**A table of density, bulk modulus, mean nearest-neighbour distance and minimum optical phonon frequency for crystals that contain bismuth**

The table below lists the density, bulk modulus, mean nearest-neighbour distance and minimum optical phonon frequency of 13 crystals that contain bismuth, all calculated with PBEsol in VASP.

| crystal | structure | density (g/cm³) | bulk modulus (GPa) | mean nearest-neighbour distance (Å) | min. optical phonon at Γ (cm⁻¹) |
|---|---|---|---|---|---|
| AlInBiAs | R3m | 5.9 | 48.57 | 2.577 | 35.5 |
| VFeBi | half-Heusler | 10.4 | 156.90 | 2.536 | 193.2 |
| BiSb3Te4Se2 | Cm | 6.8 | 33.81 | 2.952 | 37.2 |
| In4BiP3 | P-43m | 5.6 | 55.59 | 2.613 | 45.0 |
| MgTiNi2Bi2 | R3m | 9.0 | 97.30 | 2.572 | 77.2 |
| AlIn3Bi4 | P3m1 | 6.9 | 37.30 | 2.848 | 18.1 |
| BaAgBi | P6_3/mmc | 7.9 | 39.59 | 3.109 | 26.7 |
| K5Sr2Bi3 | I4/mmm | 3.9 | 15.33 | 3.570 | 27.4 |
| Na6BiAs | P-6m2 | 3.2 | 20.78 | 2.999 | 44.1 |
| In2BiAs | P-4m2 | 6.5 | 43.97 | 2.732 | 31.2 |
| NbSiBi | P4/nmm | 9.6 | 126.39 | 2.725 | 84.5 |
| LiCu4BiO4 | C2 | 6.7 | 64.11 | 1.884 | 55.9 |
| AuSnBi | P3m1 | 11.2 | 57.47 | 2.794 | 81.9 |

As a rule, though not without exceptions, the minimum optical phonon frequency is higher where the bulk modulus is higher. One pair that goes against it is BaAgBi and Na6BiAs. Although BaAgBi has the higher bulk modulus, 39.59 GPa compared with 20.78 GPa, its minimum optical phonon frequency of 26.7 cm⁻¹ is lower than the 44.1 cm⁻¹ of Na6BiAs. Across the table, minimum optical phonon frequencies run from 18.1 cm⁻¹ for AlIn3Bi4 to 193.2 cm⁻¹ for VFeBi.